# Crystals that contain hafnium: formation energy, mean nearest-neighbour distance and density

The table below gives the formation energy, mean nearest-neighbour distance and density of 11 crystals that contain hafnium, which I calculated with rVV10 in the unnamed code. Unlike the other columns, the mean atomic mass is fixed by the formula.

```json
[
  {"crystal": "HfSe2", "structure": "R-3m", "mean atomic mass (u)": 112.1, "formation energy (eV/atom)": -1.2666, "mean nearest-neighbour distance (Å)": 2.7059, "density (g/cm³)": 7.05},
  {"crystal": "HfCdGe2O5", "structure": "P3m1", "mean atomic mass (u)": 57.4, "formation energy (eV/atom)": -1.6942, "mean nearest-neighbour distance (Å)": 2.1221, "density (g/cm³)": 6.31},
  {"crystal": "ZrHf3S8", "structure": "P-3m1", "mean atomic mass (u)": 73.6, "formation energy (eV/atom)": -1.6998, "mean nearest-neighbour distance (Å)": 2.5745, "density (g/cm³)": 5.36},
  {"crystal": "CaHfBr6", "structure": "Pmma", "mean atomic mass (u)": 87.2, "formation energy (eV/atom)": -1.7932, "mean nearest-neighbour distance (Å)": 2.8436, "density (g/cm³)": 5.24},
  {"crystal": "Ba3HfTi2O9", "structure": "Cmm2", "mean atomic mass (u)": 55.3, "formation energy (eV/atom)": -3.4201, "mean nearest-neighbour distance (Å)": 2.1320, "density (g/cm³)": 6.60},
  {"crystal": "Hf2Si4C5", "structure": "R-3m", "mean atomic mass (u)": 48.1, "formation energy (eV/atom)": -0.1675, "mean nearest-neighbour distance (Å)": 2.0022, "density (g/cm³)": 6.68},
  {"crystal": "Zr2HfTe2Se2S2", "structure": "C2", "mean atomic mass (u)": 93.1, "formation energy (eV/atom)": -1.2566, "mean nearest-neighbour distance (Å)": 2.6780, "density (g/cm³)": 5.61},
  {"crystal": "HfTi2GeSe8", "structure": "Pmm2", "mean atomic mass (u)": 81.6, "formation energy (eV/atom)": -0.7560, "mean nearest-neighbour distance (Å)": 2.5412, "density (g/cm³)": 5.36},
  {"crystal": "Hf3WTe4S4", "structure": "P3m1", "mean atomic mass (u)": 113.2, "formation energy (eV/atom)": -0.7372, "mean nearest-neighbour distance (Å)": 2.7264, "density (g/cm³)": 7.51},
  {"crystal": "Hf3Si4Ge4C3", "structure": "R3m", "mean atomic mass (u)": 69.6, "formation energy (eV/atom)": 0.2169, "mean nearest-neighbour distance (Å)": 2.2098, "density (g/cm³)": 6.63},
  {"crystal": "HfSn4S10", "structure": "P-3m1", "mean atomic mass (u)": 64.9, "formation energy (eV/atom)": -0.7359, "mean nearest-neighbour distance (Å)": 2.6116, "density (g/cm³)": 4.60}
]
```

The mean nearest-neighbour distance is largest for CaHfBr6 and smallest for Hf2Si4C5. On the whole, the mean nearest-neighbour distance rises with the mean atomic mass, though not for every pair. The tendency does not hold for HfSe2 and CaHfBr6. Although HfSe2 has the higher mean atomic mass, 112.1 u compared with 87.2 u, its mean nearest-neighbour distance of 2.7059 Å is smaller than the 2.8436 Å of CaHfBr6.